For 7 crystals of space group Fm-3m that contain antimony we compute the band gaps with PBE0@PBE, using GPAW 26.7.0, and collect the results in the table below. All structures enter these calculations after a prior relaxation with r2SCAN. The calculations do not produce the mean atomic mass. We obtain it from the formula.

| crystal | band gap (eV) | mean atomic mass (u) |
|---|---|---|
| NaSbF6 | 8.50 | 32 |
| Cs2AgSbCl6 | 2.98 | 71 |
| Rb2AgSbCl6 | 2.93 | 61 |
| Cs2AgSbBr6 | 2.29 | 97 |
| Li3Sb | 1.82 | 36 |
| Sr6BiSbN2 | 1.77 | 88 |
| Cs2AgSbI6 | 1.60 | 126 |

For the band gap, NaSbF6 marks the upper end of the table at 8.50 eV, and Cs2AgSbI6 marks the lower end at 1.60 eV. A higher mean atomic mass tends to go with a smaller band gap in this table. Compare Cs2AgSbCl6 with Li3Sb. The mean atomic mass of Cs2AgSbCl6 is higher (71 u against 36 u), while its band gap is larger (2.98 eV against 1.82 eV). In the series Cs2AgSbCl6 2.98 eV, Cs2AgSbBr6 2.29 eV, Cs2AgSbI6 1.60 eV, one element descends its group and the band gap declines with every substitution.